The table lists gap between filled and empty levels and maximum shift of a host atom for 7 point defects in crystals that contain hafnium. All values were calculated with PBEsol in VASP 6.6.1.

| crystal | crystal structure | defect | gap between filled and empty levels (eV) | max. shift of a host atom (Å) |
|---|---|---|---|---|
| HfTiGe2O8 | Immm | O vacancy (next to 2 Ge and 1 Hf), cell of 35 atoms | 1.1 | 0.689 |
| ZrHf2TiO8 | Pm | Zr interstitial, cell of 25 atoms | 0.2 | 0.668 |
| ZrHfSi2O8 | I-4m2 | Hf-on-Si antisite (site 1 of 2), cell of 36 atoms | 4.7 | 0.248 |
| HfTi2VO8 | P2/m | O vacancy (next to 2 Ti and 1 V), cell of 23 atoms | 0.0 | 0.239 |
| HfO2 | P4_2/nmc | Li interstitial, cell of 25 atoms | 0.0 | 0.223 |
| Zr3HfO8 | Pmm2 | Li interstitial, cell of 25 atoms | 0.0 | 0.179 |
| HfTi3O8 | C2/m | Hf-on-Ti antisite (site 1 of 2), cell of 36 atoms | 2.1 | 0.130 |

The maximum shift of a host atom is largest for the O vacancy in HfTiGe2O8 (0.689 Å) and smallest for the Hf-on-Ti antisite in HfTi3O8 (0.130 Å). The maximum shift of a host atom and the gap between filled and empty levels show no clear relation in this table. The crystals that contain titanium number 4. Their maximum shift of a host atom is 0.431 Å on average, against 0.217 Å for the others.